### Table of defect formation energy and maximum shift of a host atom for point defects in crystals that contain indium

Listed here are the defect formation energy and maximum shift of a host atom of 8 point defects in crystals that contain indium, each value calculated with PBE in VASP.

```
crystal,crystal structure,defect,defect formation energy (eV),max. shift of a host atom (Å)
ScZnInO4,R3m,"O interstitial, cell of 29 atoms",1.141,0.81
YAlInN3,P3m1,"Al interstitial, cell of 25 atoms",4.622,0.59
Al2In3P5,R3m,"O interstitial, cell of 31 atoms",-2.349,0.42
Al3Ga2InN6,P3m1,"Al vacancy (site 2 of 3), cell of 35 atoms",8.296,0.39
Ga2InN3,P6_3mc,"N vacancy (next to 3 Ga and 1 In), cell of 35 atoms",2.609,0.29
In5SbP4,R3m,"Sb-on-In antisite (site 5 of 5), cell of 30 atoms",1.794,0.17
Sc2InN3,C2/m,"Sc vacancy (site 2 of 3), cell of 23 atoms",8.922,0.15
In5As3P2,R3m,"As-on-P antisite (site 1 of 2), cell of 30 atoms",-0.044,0.07
```

No crystal here has a maximum shift of a host atom above that of the O interstitial in ScZnInO4 (0.81 Å) or below that of the As-on-P antisite in In5As3P2 (0.07 Å). I see no clear relation between the defect formation energy and the maximum shift of a host atom in this table. Separating out the 3 crystals that contain phosphorus gives a mean maximum shift of a host atom of 0.22 Å for them and 0.45 Å for the rest. All defects are treated as neutral. Their energies refer to exchange of atoms with the pure elements.